The table below lists the distance to the site's neighbours and maximum gap near the Fermi level of 10 point defects in crystals that contain aluminium, all calculated with PBEsol in Quantum ESPRESSO.

| crystal | crystal structure | defect | mean distance to neighbours (Å) | max. gap near the Fermi level (eV) |
|---|---|---|---|---|
| GaAlN2 | P-4m2 | 12.5% Ge | 1.895 | 2.678 |
| AlInCu2O4 | P-3m1 | Mg-doped, cell of 32 atoms | 1.903 | 0.438 |
| AlRhO3 | P6_3/mmc | 5.56% N | 1.995 | 1.117 |
| AlGa2N3 | P3m1 | 8.33% O | 2.003 | 1.825 |
| YAl2InN4 | P3m1 | Ge-doped, +3% biaxial strain in the (0001) plane, cell of 32 atoms | 2.005 | 1.001 |
| ScAlGa2N4 | P-42m | Sn-doped, cell of 32 atoms | 2.111 | 2.123 |
| Al2GaN3 | P3m1 | Hg-doped, cell of 24 atoms | 2.186 | 1.568 |
| AlGaO3 | R32 | Cl-doped, cell of 40 atoms | 2.265 | 3.510 |
| AlGa3P4 | P-42m | 8.33% Si, +2.4% biaxial strain in the (001) plane | 2.294 | 0.992 |
| AlGaAsP | P3m1 | S-doped, cell of 36 atoms | 2.438 | 1.152 |

The distance to the site's neighbours does not follow the maximum gap near the Fermi level in any recognisable way across this set. For the 7 crystals that contain gallium, the distance to the site's neighbours averages 2.170 Å. The other crystals in the table average 1.968 Å. Of the crystals in the table, S-doped AlGaAsP has the largest distance to the site's neighbours, at 2.438 Å, and GaAlN2 with 12.5% Ge the smallest, at 1.895 Å.